Comparing density, density of states near the Fermi level and mean nearest-neighbour distance across crystals that contain molybdenum

The density, density of states near the Fermi level and mean nearest-neighbour distance shown below were not measured but calculated, with PBE in VASP, for 14 crystals that contain molybdenum.

```
crystal	structure	density (g/cm³)	DOS within 0.2 eV of the Fermi level (states/eV per atom)	mean nearest-neighbour distance (Å)
WMoN2	Imm2	12.4	0.53	2.174
Ta2MoN3	P-6	12.2	0.44	2.077
HfMoN2	P4/nmm	11.5	0.63	2.195
RuMo	WC type	11.1	0.93	2.739
WMoSiC	P3m1	10.5	0.35	2.297
Hf2NbMo2C5	I4/mmm	10.2	0.40	2.212
Mo2N	I4_1/amd	9.4	0.71	2.096
NbMo2N3	Immm	8.7	0.61	2.159
AlMo3	Immm	8.4	0.77	2.666
MoAs2	C2/m	7.9	0.38	2.565
La2ZnMoO6	R-3	6.8	0.46	2.110
Al4NiRhMo2	R-3m	6.8	1.11	2.588
NbMo2Si6	C222	6.0	0.29	2.557
CaMoO3	cubic perovskite	4.9	0.37	2.142
```

- Reading down the column, we find that the mean nearest-neighbour distance is largest for RuMo, at 2.739 Å, and smallest for Ta2MoN3, at 2.077 Å.
- The mean nearest-neighbour distance and the density of states near the Fermi level do not seem to follow each other in any clear way for the crystals listed.
- A similar mean nearest-neighbour distance does not guarantee a similar density of states near the Fermi level, as MoAs2 and Al4NiRhMo2 show. With 2.565 Å and 2.588 Å, their mean nearest-neighbour distance hardly differs, but the density of states near the Fermi level is 0.38 states/eV per atom and 1.11 states/eV per atom respectively.

Keep in mind that this kind of calculation does not show whether all of these crystals can be made. Some of them are known only from theory.